**Density, volume per atom and minimum direct gap across crystals that contain magnesium**

We ran LDA calculations in CP2K 2026.2 on 17 crystals that contain magnesium, and what you see in the table are the resulting density, volume per atom and minimum direct gap. You get the mean atomic mass straight from the formula, so it isn't a calculated result. It helps to remember that LDA tends to give slightly smaller volumes than measured, so the densities are slightly high.

| crystal | structure | density (g/cm³) | volume per atom (Å³) | mean atomic mass (u) | minimum direct gap (eV) |
|---|---|---|---|---|---|
| Mg2Hg3O5 | Imm2 | 8.5 | 14.3 | 73.04 | 0.2 |
| MgZn3O4 | R3m | 5.1 | 11.6 | 35.56 | 1.0 |
| MgSiSb2 | I-42d | 4.2 | 29.3 | 73.98 | 1.1 |
| MgCdS2 | R-3m | 4.5 | 18.5 | 50.21 | 1.2 |
| MgZn2O3 | P6_3mc | 4.8 | 11.6 | 33.84 | 1.3 |
| Mg2Zn3O5 | I-4m2 | 4.6 | 11.6 | 32.47 | 1.5 |
| MgZn3SeS3 | P3m1 | 4.0 | 20.4 | 49.45 | 1.5 |
| MgTe | NiAs type | 4.9 | 25.9 | 75.95 | 1.8 |
| Mg3ZnTe4 | P-43m | 4.3 | 31.6 | 81.09 | 1.8 |
| MgAlGaSe4 | I-4 | 4.3 | 24.3 | 62.41 | 2.1 |
| CaMg3Se4 | Cm | 3.2 | 27.8 | 53.61 | 2.3 |
| Na4Mg2SeS3 | Fmm2 | 2.1 | 24.6 | 31.57 | 2.4 |
| MgTiO3 | Cm | 4.2 | 9.5 | 24.03 | 2.6 |
| MgO | P4_2/mnm | 2.7 | 12.3 | 20.15 | 3.2 |
| Mg5ZnO6 | Cmmm | 4.2 | 9.3 | 23.57 | 3.9 |
| MgCl2 | R-3m | 2.5 | 20.9 | 31.74 | 4.8 |
| MgF2 | rutile | 3.2 | 10.7 | 20.77 | 6.7 |

If you sort by minimum direct gap, the density mostly goes down, so a larger minimum direct gap tends to come with a lower density. If you compare MgTe with MgSiSb2, it goes against the trend. MgTe has the larger minimum direct gap (1.8 eV against 1.1 eV), and still its density (4.9 g/cm³) is higher than that of MgSiSb2 (4.2 g/cm³). Going by the trend, MgAlGaSe4 has the larger minimum direct gap, 2.1 eV against 1.5 eV for MgZn3SeS3, so one would expect the usual ordering in density. It does not hold here either, since 4.3 g/cm³ for MgAlGaSe4 is higher than 4.0 g/cm³ for MgZn3SeS3. The minimum direct gap spans from 0.2 eV for Mg2Hg3O5 up to 6.7 eV for MgF2.